This table lists the density, formation energy and volume per atom of 17 crystals of space group R-3m, calculated with PBE in the unnamed plane-wave code. Mean atomic masses are derived from the formulas and do not depend on the calculations.

```
crystal      density (g/cm³)  formation energy (eV/atom)  mean atomic mass (u)  volume per atom (Å³)
Mg6ZnS7                2.918                       −1.31                    31                 17.71
GaPd3Pb2              11.417                       −0.30                   134                 19.48
HfTiO4                 7.853                       −3.03                    48                 10.23
KBiS2                  4.649                       −0.81                    78                 27.88
CrAl2B6                3.911                       −0.16                    19                  8.06
MgAg4Sb2               7.803                       −0.04                   100                 21.26
Zn2Cu5                 8.449                       −0.03                    64                 12.59
GeSnO2                 6.151                       −0.70                    56                 15.07
MgNi4S8                3.624                       −0.39                    40                 18.17
GaTlFe2Co4            10.075                        0.08                    78                 12.80
Li2Pd3SeO8             5.408                       −0.74                    39                 11.85
Cs4TaBiCl12            3.321                       −1.67                    75                 37.41
Ge3Sn3As8              5.465                        0.19                    84                 25.47
Zr3Hf2N5               9.711                       −1.71                    70                 11.98
Al2CoB6                3.954                       −0.03                    20                  8.29
Zr3Ge3N8               5.865                       −0.54                    43                 12.21
Cs4NbBiCl12            3.119                       −1.64                    70                 37.24
```

Of the crystals listed, Cs4TaBiCl12 has the largest volume per atom (37.41 Å³) and CrAl2B6 the smallest (8.06 Å³). As a tendency, the mean atomic mass is higher for crystals whose volume per atom is larger. One case that departs from this is MgNi4S8, whose volume per atom of 18.17 Å³ exceeds the 11.98 Å³ of Zr3Hf2N5, while its mean atomic mass of 40 u is lower than the 70 u of Zr3Hf2N5. Cs4TaBiCl12 and GaPd3Pb2 also do not follow the tendency. The volume per atom of Cs4TaBiCl12 is 37.41 Å³ and that of GaPd3Pb2 is 19.48 Å³, so Cs4TaBiCl12 has the larger volume per atom. Its mean atomic mass, however, is 75 u, which is lower than the 134 u of GaPd3Pb2. The mean volume per atom is 34.18 Å³ for the 3 crystals that contain bismuth and 14.66 Å³ for the rest of the table.